For 6 crystals that contain platinum, we calculated the maximum zone-centre phonon frequency without LO shift, density and minimum direct gap with AM05, running VASP 6.6.1. Here is what came out.

\begin{tabular}{lrrrr}
\hline
crystal & structure & max. phonon at Γ, no LO shift (cm⁻¹) & density (g/cm³) & minimum direct gap (eV) \\
\hline
ThPtSn & half-Heusler & 143.6 & 11.9 & 0.8 \\
YPtSb & half-Heusler & 185.4 & 9.7 & 0.4 \\
ScPtSb & half-Heusler & 228.8 & 9.6 & 0.9 \\
Ti2Pt2SiGe & P-4m2 & 340.1 & 9.6 & 0.9 \\
Rb2PtC2 & P-3m1 & 1784.6 & 4.9 & 1.1 \\
Cs2PtC2 & P-3m1 & 1787.2 & 5.5 & 1.2 \\
\hline
\end{tabular}

Of the crystals in the table, Cs2PtC2 has the highest maximum zone-centre phonon frequency without LO shift, at 1787.2 cm⁻¹, and ThPtSn the lowest, at 143.6 cm⁻¹. As a rough rule here, the higher the density, the lower the maximum zone-centre phonon frequency without LO shift. Cs2PtC2 and Rb2PtC2 go against this. The density of Cs2PtC2 is higher (5.5 g/cm³ versus 4.9 g/cm³), but its maximum zone-centre phonon frequency without LO shift, 1787.2 cm⁻¹, is higher than the 1784.6 cm⁻¹ of Rb2PtC2.